Below, the table shows the lattice thermal conductivity at 300 K and Fermi velocity of 6 crystals that contain antimony, as we calculate them with PBEsol in VASP 6.6.1.

| crystal | lattice thermal conductivity at 300 K (W/(m K)) | mean Fermi velocity (×10⁵ m/s) |
|---|---|---|
| AlBSbAs (R3m) | 7.2 | 4.75 |
| ZnSnSb2 (P-4m2) | 12.1 | 6.19 |
| AlInSbAs (R3m) | 16.3 | 8.07 |
| GaSb (R-3m) | 17.5 | 12.89 |
| AlInSbP (Pmm2) | 17.9 | 9.44 |
| InBSbP (P3m1) | 32.8 | 8.38 |

At 32.8 W/(m K), the lattice thermal conductivity at 300 K of InBSbP is the highest lattice thermal conductivity at 300 K in the table. The lowest lattice thermal conductivity at 300 K belongs to AlBSbAs, with 7.2 W/(m K). Most crystals follow one pattern here: the higher the lattice thermal conductivity at 300 K, the higher the Fermi velocity. InBSbP does not follow this trend. Its lattice thermal conductivity at 300 K is higher than that of GaSb (32.8 W/(m K) against 17.5 W/(m K)), but its Fermi velocity is lower (8.38 ×10⁵ m/s against 12.89 ×10⁵ m/s). The mean lattice thermal conductivity at 300 K is 22.3 W/(m K) for the 3 crystals that contain indium, compared with 12.3 W/(m K) for the rest of the table.